Here we compare 7 crystals that contain manganese by their net spin moment per atom and mean nearest-neighbour distance. Every value comes from a PBEsol calculation in Quantum ESPRESSO 7.5.

| crystal | structure | net moment per atom (μB) | mean nearest-neighbour distance (Å) |
|---|---|---|---|
| NaMnO2 | C2/m | 0.0 | 2.023 |
| Cs2MnHF5 | I4mm | 0.3 | 2.060 |
| Mn4S5O3 | Pm | 1.0 | 2.053 |
| Mn3NiN | P-4m2 | 0.0 | 2.007 |
| MnFePt2 | P4/mmm | 1.7 | 2.662 |
| Mn2Ni5Pt | Pmmm | 1.2 | 2.489 |
| MnIn2O4 | spinel | 0.0 | 2.096 |

Crystals with a larger mean nearest-neighbour distance mostly have a larger net spin moment per atom as well. The trend does not hold for MnIn2O4 and Mn4S5O3. The mean nearest-neighbour distance of MnIn2O4 (2.096 Å) exceeds that of Mn4S5O3 (2.053 Å), while the net spin moment per atom of MnIn2O4 (0.0 μB) is smaller than the 1.0 μB of Mn4S5O3.